The table below lists volume per atom, density and formation energy for 9 crystals that contain tantalum. All values were calculated at the optB88-vdW level with CP2K.

| crystal | structure | volume per atom (Å³) | density (g/cm³) | formation energy (eV/atom) |
|---|---|---|---|---|
| Hf3Ti2TaN6 | C2/m | 10.816 | 11.466 | −1.94 |
| HfTaCN | R3m | 11.403 | 14.033 | −1.40 |
| Na2TaNbS6 | R3 | 21.672 | 3.925 | −1.15 |
| TaMo3S8 | P-6m2 | 18.834 | 5.329 | −1.12 |
| TaW2MoS8 | Pmm2 | 18.734 | 6.656 | −1.11 |
| TaNbMo2Se8 | Pmm2 | 22.357 | 6.793 | −0.74 |
| TaWCN | P-6m2 | 10.786 | 15.041 | −0.73 |
| Ta3Nb2C5 | Immm | 11.188 | 11.706 | −0.73 |
| Ti3TaSi3Ge | Pm | 15.583 | 6.413 | −0.34 |

In general, the density is lower where the volume per atom is larger. The relation is a tendency, not a rule. HfTaCN and Hf3Ti2TaN6 do not follow this tendency. HfTaCN has the larger volume per atom (11.403 Å³ against 10.816 Å³), but its density (14.033 g/cm³) is higher than that of Hf3Ti2TaN6 (11.466 g/cm³).

HfTaCN occupies more volume per atom than Hf3Ti2TaN6 and is still denser. The heavier atoms explain this: mean atomic mass 96.36 u against 74.68 u, with density equal to mean atomic mass divided by volume per atom. The largest volume per atom in the table belongs to TaNbMo2Se8 (22.357 Å³), the smallest to TaWCN (10.786 Å³).